Values of density, lattice parameter a and elastic constant C12 in crystals with the bcc structure

What follows is a table of density, lattice parameter a and elastic constant C12 for 9 crystals with the bcc structure, computed with LDA in CP2K.

```
crystal  density (g/cm³)  a (Å)  C12 (GPa)
Mo                  10.5  3.114     189.21
Fe                   8.7  2.769     190.77
Cr                   8.0  2.787     177.26
Sb                   7.8  3.733      57.90
In                   7.6  3.687      50.09
As                   7.0  3.293      78.95
V                    6.7  2.927     153.88
Na                   1.1  4.114       8.33
K                    1.0  5.120       3.98
```

There is a tendency for a higher density to go with a higher elastic constant C12. It is a tendency, not a strict rule. Compare Sb with V: the density is 7.8 g/cm³ for Sb and 6.7 g/cm³ for V, so Sb has the higher density. Even so, its elastic constant C12 of 57.90 GPa is lower than the 153.88 GPa of V. The density is highest for Mo (10.5 g/cm³) and lowest for K (1.0 g/cm³).